### Density of states near the Fermi level and mean nearest-neighbour distance across a set of crystals that contain hafnium

Quantum ESPRESSO was used with PBEsol to calculate density of states near the Fermi level and mean nearest-neighbour distance. The calculations cover 11 crystals that contain hafnium. The table below gives the results. The mean atomic mass is not a calculated result. It follows directly from the chemical formula.

```
crystal              mean atomic mass (u)  DOS within 0.2 eV of the Fermi level (states/eV per atom)  mean nearest-neighbour distance (Å)
ZrHfAlFe (F-43m)                    88.14                                                        1.3                                2.767
Hf2Si3Ge (C2)                       85.64                                                        0.3                                2.639
HfTiSi2 (Cmmm)                      70.63                                                        0.5                                2.629
HfSi (Cmcm)                        103.29                                                        0.3                                2.549
HfTiSi2 (P2_1/m)                    70.63                                                        0.3                                2.516
Hf2Nb2VC5 (R3m)                     65.38                                                        0.3                                2.209
ZrHf2TiN4 (R3m)                     69.01                                                        0.3                                2.204
Hf2WMoN4 (C2/m)                     86.60                                                        0.2                                2.200
HfTiC2 (P3m1)                       62.59                                                        0.1                                2.145
Hf2Nb2CrN5 (I4/mmm)                 66.48                                                        0.4                                2.113
HfTiV2N4 (Pmm2)                     48.03                                                        0.6                                2.063
```

As a rule, the mean atomic mass is higher in crystals whose mean nearest-neighbour distance is larger. HfTiSi2 (Cmmm) and Hf2WMoN4 are an example of an exception. Although the mean nearest-neighbour distance of HfTiSi2 (Cmmm) is larger, at 2.629 Å against 2.200 Å, its mean atomic mass is lower, at 70.63 u against 86.60 u. The largest mean nearest-neighbour distance in the table is that of ZrHfAlFe, 2.767 Å. The smallest is that of HfTiV2N4, 2.063 Å.